We consider 8 films that contain phosphorus. Their density of states near the Fermi level and work function, given in the table, are results of PBEsol calculations carried out in SIESTA 5.4.2. The structures on which these results rest had been relaxed with r2SCAN beforehand.

```
crystal       crystal structure    film  DOS within 0.2 eV of the Fermi level (states/eV per atom)  work function (eV)
SrSnP(110)               P4/nmm   9.2 Å                                                      0.238                 3.3
Nb2PC(11-20)           P6_3/mmc   6.5 Å                                                      0.584                 4.0
CoWP(001)                  Pnma   6.7 Å                                                      0.650                 4.1
TaNbAsP(010)               Imm2  10.2 Å                                                      0.545                 4.4
TaAsP(010)                 C2/m   8.3 Å                                                      0.371                 4.5
CrP2(100)                  C2/m  10.6 Å                                                      0.447                 4.7
WP(001)                    Pnma  12.5 Å                                                      0.531                 4.8
CuPSe(001)                 Pnma   8.0 Å                                                      0.565                 4.9
```

The density of states near the Fermi level is highest for CoWP(001), which reaches 0.650 states/eV per atom, and lowest for SrSnP(110), which has 0.238 states/eV per atom. No consistent connection between the work function and the density of states near the Fermi level can be discerned in these data.